For 10 crystals that contain boron, we collect here the density and mean nearest-neighbour distance as obtained from rev-vdW-DF2 calculations carried out in CP2K. The mean atomic mass listed in the table follows from the formula alone and was not computed.

```
crystal      structure  mean atomic mass (u)  density (g/cm³)  mean nearest-neighbour distance (Å)
BSb        zinc blende                 66.28            5.958                                 2.29
In3BN4            R-3m                 51.41            7.603                                 2.20
GaB5As3P3         P3m1                 36.79            4.322                                 2.05
NbB2            P6/mmm                 38.18            6.859                                 2.01
BAs           P6_3/mmc                 42.87            3.851                                 1.96
Al2BAsN2         I-4m2                 27.95            3.769                                 1.92
B2PN             P-6m2                 16.65            2.267                                 1.69
AlBN2             Amm2                 16.45            2.508                                 1.56
AlB2N3            Amm2                 15.10            2.470                                 1.52
BN            P6_3/mmc                 12.41            2.294                                 1.45
```

In terms of mean nearest-neighbour distance, the table spans from BN, at 1.45 Å, up to BSb, at 2.29 Å. On the whole, the mean nearest-neighbour distance is larger where the mean atomic mass is higher, although the trend is not strict. Not every pair follows this pattern. Although BAs has a higher mean atomic mass than GaB5As3P3, 42.87 u versus 36.79 u, its mean nearest-neighbour distance of 1.96 Å is smaller than that of GaB5As3P3, which is 2.05 Å.